### Crystals of space group P31m: mean nearest-neighbour distance, elastic constant C33 and bulk modulus

For 16 crystals of space group P31m, we calculated the mean nearest-neighbour distance, elastic constant C33 and bulk modulus with Stillinger-Weber, running LAMMPS. Here is what came out.

```
crystal        mean nearest-neighbour distance (Å)  C33 (GPa)  bulk modulus (GPa)
Zn6Te3SeS2                                  2.4528        122               89.28
Zn6TeS5                                     2.3792        120               76.48
Zn3Hg3TeSe2S3                               2.4459        111               69.14
Zn3Hg3TeSe3S2                               2.4724        109               66.47
Zn6Te5S                                     2.5226        102               66.29
Zn3Cd3TeSe3S2                               2.4704        118               64.75
ZnCd5SeS5                                   2.4683        124               63.74
Hg6TeS5                                     2.5551         99               63.37
Hg3SeS2                                     2.5503         98               62.35
Cd5HgSeS5                                   2.5343        115               60.52
Zn6Te5Se                                    2.5659         94               59.71
Cd6TeS5                                     2.5479        112               57.57
Cd6TeSe3S2                                  2.5881        102               53.90
Hg6Te3SeS2                                  2.6195         79               49.21
ZnHg5Te6                                    2.7340         68               43.94
CdHg5Te6                                    2.7978         67               42.36
```

- At the top end of the bulk modulus column is Zn6Te3SeS2 (89.28 GPa), and at the bottom end is CdHg5Te6 (42.36 GPa).
- As a rough rule here, the larger the mean nearest-neighbour distance, the lower the bulk modulus.
- A case that breaks the pattern is Zn3Hg3TeSe3S2 next to ZnCd5SeS5. Its mean nearest-neighbour distance is larger, 2.4724 Å compared with 2.4683 Å, and still its bulk modulus is higher, 66.47 GPa compared with 63.74 GPa.
- The same happens with Hg6TeS5 and Cd5HgSeS5. At 2.5551 Å, Hg6TeS5 has the larger mean nearest-neighbour distance (2.5343 Å for Cd5HgSeS5), and still its bulk modulus of 63.37 GPa is higher than the 60.52 GPa found for Cd5HgSeS5.
- If we take only the 13 crystals that contain sulfur, their mean bulk modulus is 64.85 GPa, while the rest of the table averages 48.67 GPa.
- Zn6Te3SeS2 and ZnCd5SeS5 have almost the same mean nearest-neighbour distance (2.4528 Å and 2.4683 Å), but their bulk modulus differs clearly, 89.28 GPa against 63.74 GPa.
- Here is the bulk modulus along one group: Zn6TeS5 76.48 GPa, Cd6TeS5 57.57 GPa, Hg6TeS5 63.37 GPa. It neither rises nor falls all the way.